The mean nearest-neighbour distance and density given here for 12 crystals of space group Cm were calculated, with PBEsol as the method and GPAW 26.7.0 as the code. Unlike the other columns, the mean atomic mass is simply worked out from the formula.

```
crystal,mean nearest-neighbour distance (Å),mean atomic mass (u),density (g/cm³)
Rb2Ge2I3Br3,2.905,93.66,4.20
K2Ge2I3Br3,2.826,84.39,3.74
Bi3SbTe3S3,2.808,122.77,6.92
Cs3Rb5O4,2.743,74.17,3.79
CsK3Se2S4,2.653,53.64,3.16
Na2ZnSnSe3S,2.544,62.38,4.18
Al4Rh3,2.499,59.52,6.66
Zn2Be2Te3S,2.330,70.46,5.18
Ga3B3Sb4As2,2.281,73.21,5.78
Si4Ge2Pb3C5,2.068,67.09,6.71
Si5Ge2C3,2.001,32.17,3.87
SnC7,1.531,25.35,4.09
```

The mean nearest-neighbour distance and the mean atomic mass broadly follow each other in this table: where one is larger, the other is mostly higher. An example that does not fit is CsK3Se2S4, whose mean nearest-neighbour distance (2.653 Å) is larger than that of Ga3B3Sb4As2 (2.281 Å), although its mean atomic mass (53.64 u) is lower than that of Ga3B3Sb4As2 (73.21 u). Rb2Ge2I3Br3 has the largest mean nearest-neighbour distance in the table, 2.905 Å, and SnC7 the smallest, 1.531 Å.